### Overview of the maximum atomic spin moment and degree of spin polarisation near the Fermi level of crystals of two elements

Using SIESTA 5.4.2 with RPBE, I obtained the maximum atomic spin moment and degree of spin polarisation near the Fermi level of 9 crystals of two elements, listed in the table below.

```json
[
  {"crystal": "Co3Ru (Cmmm)", "max. spin moment of an atom (μB)": 1.86, "degree of spin polarisation (%)": 41.5},
  {"crystal": "LaNi5 (P6/mmm)", "max. spin moment of an atom (μB)": 0.36, "degree of spin polarisation (%)": 46.5},
  {"crystal": "CrAu4 (I4/m)", "max. spin moment of an atom (μB)": 4.00, "degree of spin polarisation (%)": 20.2},
  {"crystal": "CoF3 (R-3c)", "max. spin moment of an atom (μB)": 3.08, "degree of spin polarisation (%)": 81.4},
  {"crystal": "FePt (CsCl type)", "max. spin moment of an atom (μB)": 3.14, "degree of spin polarisation (%)": 79.7},
  {"crystal": "Co2Si (antifluorite)", "max. spin moment of an atom (μB)": 0.44, "degree of spin polarisation (%)": 54.4},
  {"crystal": "CoAg (WC type)", "max. spin moment of an atom (μB)": 1.88, "degree of spin polarisation (%)": 70.8},
  {"crystal": "LaCo5 (P6/mmm)", "max. spin moment of an atom (μB)": 1.51, "degree of spin polarisation (%)": 80.2},
  {"crystal": "VO (rock salt)", "max. spin moment of an atom (μB)": 2.42, "degree of spin polarisation (%)": 72.7}
]
```

CoF3 has the highest degree of spin polarisation near the Fermi level in the table, at 81.4 %, while the lowest degree of spin polarisation near the Fermi level, 20.2 %, belongs to CrAu4. The maximum atomic spin moments show no clear dependence on the degrees of spin polarisation near the Fermi level in this table. For FePt and LaCo5 I obtain nearly equal degrees of spin polarisation near the Fermi level (79.7 % and 80.2 %) but distinctly different maximum atomic spin moments, namely 3.14 μB and 1.51 μB.